Table of elastic constant C33, density and elastic constant C12 for crystals of space group I4/mmm that contain copper

We calculated the elastic constant C33, density and elastic constant C12 of 8 crystals of space group I4/mmm that contain copper with PET-OMat-S in UPET, and the table summarizes the results. No calculation was needed for the mean atomic mass, since it follows from the formula.

```
crystal  C33 (GPa)  density (g/cm³)  C12 (GPa)  mean atomic mass (u)
Nb2Cu3      202.85            8.526     179.40                 75.29
Cu3Ir       208.94           12.577     168.08                 95.71
CoCu3       179.21            8.929     128.37                 62.39
InCuAg2     115.94            9.386     103.02                 98.53
LiCu2        93.44            6.113      85.67                 44.68
In5Cu2       69.42            7.638      50.55                100.17
SrCu2S2     126.43            5.153      33.23                 55.77
CuSn4        50.93            7.306      26.33                107.68
```

The elastic constant C33 ranges from 50.93 GPa for CuSn4 to 208.94 GPa for Cu3Ir. The elastic constant C12 and the elastic constant C33 tend to go together in this table: a higher elastic constant C12 usually comes with a higher elastic constant C33. The trend does not hold for LiCu2 and SrCu2S2. The elastic constant C12 is 85.67 GPa for LiCu2 and 33.23 GPa for SrCu2S2, while the elastic constant C33 is 93.44 GPa and 126.43 GPa respectively, so the elastic constant C33 of LiCu2 is lower.